## Crystals of the Cu3Au type compared by lattice parameter a, elastic constant C11 and bulk modulus

This table holds 15 crystals of the Cu3Au type. Each row gives the lattice parameter a, elastic constant C11 and bulk modulus, calculated with PBEsol in VASP 6.6.1.

```
crystal	a (Å)	C11 (GPa)	bulk modulus (GPa)
NaTl3	4.77	37.0	30.3
Li3Au	3.92	50.1	36.6
Sc3In	4.46	101.3	66.3
Al3Cu	3.90	177.8	100.1
HfAl3	4.06	187.6	111.0
InPd3	3.97	205.8	173.6
NiAu3	3.95	207.9	184.0
LuPd3	4.01	216.5	157.5
ZrCo3	3.68	257.2	193.4
MnNi3	3.50	289.5	202.8
FeNi3	3.49	312.7	222.3
CoNi3	3.46	318.7	228.1
ScIr3	3.90	372.7	274.1
TiIr3	3.83	486.9	328.1
PtIr3	3.85	564.4	363.7
```

The lattice parameter a and the bulk modulus tend to move in opposite directions. A larger lattice parameter a usually goes with a lower bulk modulus. An exception is PtIr3 against FeNi3: PtIr3 has the larger lattice parameter a of the two (3.85 Å against 3.49 Å), yet its bulk modulus of 363.7 GPa is higher than that of FeNi3 (222.3 GPa). The mean lattice parameter a is 3.60 Å for the 4 crystals that contain nickel and 4.03 Å for all others.